For 19 crystals of space group Amm2 that contain oxygen, the volume per atom and band gap given below were calculated with r2SCAN using GPAW 26.7.0.

| crystal | volume per atom (Å³) | band gap (eV) |
|---|---|---|
| SrTiO3 | 12.00 | 2.3 |
| Ba2TiSnO6 | 13.67 | 2.8 |
| SnPbBiSbCl2O4 | 19.18 | 2.5 |
| CaHf2SnO6 | 14.07 | 3.7 |
| KYHf2O6 | 13.82 | 4.6 |
| SnPbSb2Cl2O4 | 18.66 | 2.2 |
| ScPb2BiO6 | 14.55 | 0.2 |
| IrWO5 | 12.94 | 0.0 |
| Sc2TaNbN4O2 | 16.22 | 1.7 |
| Sr2TiPbO6 | 13.79 | 1.3 |
| KNbO3 | 13.03 | 2.7 |
| Ca2TaBiO6 | 21.09 | 3.5 |
| VIn2PO8 | 12.84 | 3.5 |
| Hf3NbO8 | 10.95 | 0.0 |
| Ba2TiPbO6 | 14.63 | 1.0 |
| BaZr2PbO6 | 14.73 | 4.0 |
| Ba2ScTaO6 | 14.16 | 1.9 |
| Hf3TiO8 | 10.79 | 3.2 |
| Zn3CdO4 | 13.37 | 0.7 |

The volume per atom ranges from 10.79 Å³ for Hf3TiO8 to 21.09 Å³ for Ca2TaBiO6. Sorting the crystals by volume per atom gives no clear pattern in their band gap.

The 3 crystals that contain bismuth have a mean volume per atom of 18.27 Å³, the others one of 13.73 Å³. Ba2TiPbO6 and BaZr2PbO6 show that a similar volume per atom need not mean a similar band gap. The volumes per atom are 14.63 Å³ and 14.73 Å³, the band gaps 1.0 eV and 4.0 eV.